**Minimum optical phonon frequency, maximum zone-centre phonon frequency without LO shift and minimum direct gap for a set of crystals that contain tin**

What follows is a table of 9 crystals that contain tin with their minimum optical phonon frequency, maximum zone-centre phonon frequency without LO shift and minimum direct gap, each value calculated with AM05 in VASP 6.6.1.

| crystal | min. optical phonon at Γ (cm⁻¹) | max. phonon at Γ, no LO shift (cm⁻¹) | minimum direct gap (eV) |
|---|---|---|---|
| ThPtSn (half-Heusler) | 113.5 | 143.6 | 0.83 |
| SnSe2 (I-42d) | 33.6 | 240.0 | 1.38 |
| SnPb3Te4 (C2/m) | 34.7 | 107.5 | 0.46 |
| HfSnC2 (P-4m2) | 119.5 | 672.0 | 0.89 |
| TiSnPb2O6 (P4/mmm) | -179.3 | 739.7 | 1.79 |
| SnO2 (rutile) | 107.8 | 743.4 | 0.92 |
| Ca2TiSnO6 (P4/mmm) | -164.1 | 806.3 | 2.40 |
| ThNiSn (half-Heusler) | 149.3 | 155.6 | 0.26 |
| TiGe2SnO6 (P4/mmm) | -246.4 | 807.5 | 1.93 |

The largest minimum direct gap belongs to Ca2TiSnO6 and the smallest minimum direct gap belongs to ThNiSn, with values of 2.40 eV and 0.26 eV. The maximum zone-centre phonon frequency without LO shift and the minimum direct gap broadly go together here, so that a higher maximum zone-centre phonon frequency without LO shift usually comes with a larger minimum direct gap. Not every pair fits, though. HfSnC2 has a maximum zone-centre phonon frequency without LO shift of 672.0 cm⁻¹ and SnSe2 one of 240.0 cm⁻¹, so HfSnC2 is the one with the higher maximum zone-centre phonon frequency without LO shift, and still its minimum direct gap of 0.89 eV is smaller than the 1.38 eV of SnSe2. If you separate out the 3 crystals that contain titanium, their mean minimum direct gap is 2.04 eV, against 0.79 eV for the remaining ones. With a maximum zone-centre phonon frequency without LO shift of 739.7 cm⁻¹, TiSnPb2O6 is almost level with SnO2 at 743.4 cm⁻¹, but the minimum direct gap is 1.79 eV for TiSnPb2O6 and 0.92 eV for SnO2.

The phonon frequencies below follow the usual convention, so a negative value stands for an imaginary frequency. Any such value tells us the structure is not stable as it stands. Calculations of this kind don't show whether all of these crystals can actually be made, and some of them exist only on paper.